For 18 crystals of the WC type, the mean nearest-neighbour distance, density and lattice parameter c were obtained from PBEsol calculations in SIESTA 5.4.2 and are collected in the following table. The values of the mean atomic mass follow from the formula of each crystal and are not computed quantities.

| crystal | mean nearest-neighbour distance (Å) | mean atomic mass (u) | density (g/cm³) | c (Å) |
|---|---|---|---|---|
| SiC | 2.09 | 20.0 | 3.7 | 2.5815 |
| TiN | 2.14 | 30.9 | 5.3 | 2.6814 |
| WC | 2.20 | 97.9 | 15.7 | 2.8324 |
| NbN | 2.22 | 53.5 | 8.3 | 2.8623 |
| CrP | 2.30 | 41.5 | 5.8 | 2.9842 |
| MnCo | 2.41 | 56.9 | 9.4 | 3.9049 |
| NiCu | 2.46 | 61.1 | 9.5 | 4.0832 |
| FeCu | 2.47 | 59.7 | 8.8 | 4.2349 |
| FeNi | 2.47 | 57.3 | 8.8 | 4.0545 |
| CuRu | 2.61 | 82.3 | 10.8 | 4.3108 |
| InNi | 2.63 | 86.8 | 9.2 | 3.9445 |
| CuPt | 2.65 | 129.3 | 16.0 | 4.2894 |
| RuOs | 2.66 | 145.6 | 17.7 | 4.2877 |
| FePt | 2.66 | 125.5 | 15.4 | 4.3090 |
| AuPt | 2.80 | 196.0 | 20.2 | 4.7723 |
| ZrTe | 2.91 | 109.4 | 7.7 | 3.8813 |
| LuTe | 3.02 | 151.3 | 9.4 | 3.9602 |
| YTe | 3.08 | 108.3 | 6.3 | 4.0182 |

- The lattice parameter c ranges from 2.5815 Å for SiC to 4.7723 Å for AuPt.
- In most cases, the density is higher where the lattice parameter c is larger.
- Contrary to this tendency, FeCu has a larger lattice parameter c than WC (4.2349 Å against 2.8324 Å), while its density is lower (8.8 g/cm³ against 15.7 g/cm³).
- Although CuRu and RuOs have nearly equal values of the lattice parameter c, 4.3108 Å and 4.2877 Å, the density is 10.8 g/cm³ for CuRu and 17.7 g/cm³ for RuOs.